# Point defects in crystals that contain silicon compared by defect formation energy and maximum gap near the Fermi level

The table lists the defect formation energy and maximum gap near the Fermi level of 12 point defects in crystals that contain silicon. All values were calculated with PBE in CP2K 2026.2.

| crystal | crystal structure | defect | defect formation energy (eV) | max. gap near the Fermi level (eV) |
|---|---|---|---|---|
| SiGe | wurtzite | Si-on-Ge antisite, cell of 48 atoms | -0.2 | 0.42 |
| Si7Ge | P-43m | Si-on-Ge antisite, cell of 32 atoms | -0.1 | 0.55 |
| Si3Ge | P3m1 | Ge-on-Si antisite (next to 1 Ge and 3 Si), −1.5% biaxial strain in the (0001) plane, cell of 36 atoms | -0.1 | 0.46 |
| Si5Ge3C2 | C2 | Ge-on-Si antisite (site 2 of 3), cell of 30 atoms | 0.1 | 0.64 |
| Si13Ge3 | Cm | H interstitial, cell of 33 atoms | 1.6 | 0.46 |
| Si2GeO6 | C2 | O interstitial, cell of 37 atoms | 1.9 | 3.76 |
| SiGe5N8 | R-3m | N vacancy (next to 4 Ge), cell of 27 atoms | 2.3 | 0.52 |
| SiO2 | C2/c | Li interstitial, cell of 25 atoms | 2.5 | 5.03 |
| Si6GeC5 | P31m | Ge-on-C antisite (site 1 of 2), cell of 36 atoms | 3.8 | 0.80 |
| Si2GeN4 | Cc | N vacancy (site 3 of 4), cell of 27 atoms | 5.0 | 1.16 |
| Lu2TaNbSi4O16 | P-4m2 | O vacancy (site 2 of 4), cell of 23 atoms | 5.1 | 1.11 |
| SiC | P6_3mc | Si vacancy (site 3 of 3), cell of 47 atoms | 6.8 | 0.78 |

Where the maximum gap near the Fermi level is larger, the defect formation energy is mostly higher too. Compare the O interstitial in Si2GeO6 with the Si vacancy in SiC. The maximum gap near the Fermi level of the O interstitial in Si2GeO6 is larger, at 3.76 eV versus 0.78 eV. Its defect formation energy, at 1.9 eV versus 6.8 eV, is lower all the same. Likewise, the Li interstitial in SiO2 has a larger maximum gap near the Fermi level than the O vacancy in Lu2TaNbSi4O16, at 5.03 eV compared with 1.11 eV. Its defect formation energy of 2.5 eV is nevertheless lower than the 5.1 eV of the O vacancy in Lu2TaNbSi4O16. Of all entries, the Li interstitial in SiO2 shows the largest maximum gap near the Fermi level (5.03 eV). The smallest maximum gap near the Fermi level belongs to the Si-on-Ge antisite in SiGe (0.42 eV). Averaged over the 3 crystals that contain oxygen, the maximum gap near the Fermi level is 3.30 eV. Averaged over all others, it is 0.64 eV.

The defects are neutral. Their energies are for atoms exchanged with the pure elements.